### Density of states near the Fermi level and work function of films with (010) faces

Below are 11 films with (010) faces. The columns give their density of states near the Fermi level and work function. These values come from LDA calculations in PySCF 2.15.1. Before these calculations, the structures had been relaxed with PBE.

```
crystal          crystal structure                     film  DOS within 0.2 eV of the Fermi level (states/eV per atom)  work function (eV)
Ca4AgAuSi2(010)                  –   8 Å, Au at the surface                                                       0.49                3.03
Hg(010)                          –  11 Å, Hg at the surface                                                       0.17                4.61
MoAsP(010)                  Cmc2_1                   11.6 Å                                                       0.36                4.92
WP2(010)                    Cmc2_1                    5.6 Å                                                       0.78                5.39
Nb2AsP(010)                   Imm2                    6.9 Å                                                       0.60                4.94
ZnHg(010)                        –  11 Å, Zn at the surface                                                       0.25                4.48
Ca2AgSi(010)                     –   8 Å, Ag at the surface                                                       0.59                3.12
Ca4CdAgSi2(010)                  –   8 Å, Cd at the surface                                                       0.61                3.02
CdHg(010)                        –  11 Å, Cd at the surface                                                       0.30                4.19
Ca4AgHgSi2(010)                  –   8 Å, Hg at the surface                                                       0.63                3.08
NbMoAs2(010)                P2_1/m                    6.9 Å                                                       0.66                4.60
```

The work function does not follow the density of states near the Fermi level in any clear way here. The mean work function is 3.06 eV for the 4 crystals that contain calcium. It is 4.73 eV for the others.